Crystals that contain lithium and their minimum direct gaps

In this section I turn to 6 crystals that contain lithium. Their minimum direct gaps, as listed below, come from calculations with PBEsol+D3 that I carried out in PySCF. The atomic positions and cell shapes are those obtained by an earlier relaxation with PBEsol. Note that only the mean atomic mass is not calculated here: it is determined by the formula.

| crystal | minimum direct gap (eV) | mean atomic mass (u) |
|---|---|---|
| LiAlH4 (P-43m) | 5.091 | 6 |
| Li2O (antifluorite) | 5.288 | 10 |
| Li2S (antifluorite) | 4.159 | 15 |
| Li2Se (antifluorite) | 3.257 | 31 |
| Li3Sb (Fm-3m) | 2.370 | 36 |
| Li2Te (antifluorite) | 3.037 | 47 |

The largest minimum direct gap in the table belongs to Li2O and the smallest to Li3Sb. Looking down the table, I see that the crystals with a higher mean atomic mass mostly show a smaller minimum direct gap. I note an exception in Li2O and LiAlH4. Although Li2O has a higher mean atomic mass (10 u) than LiAlH4 (6 u), its minimum direct gap of 5.288 eV is larger than the 5.091 eV found for LiAlH4. A steady fall of the minimum direct gap appears in the series Li2O 5.288 eV, Li2S 4.159 eV, Li2Se 3.257 eV, Li2Te 3.037 eV, in which only one element changes, moving down a group.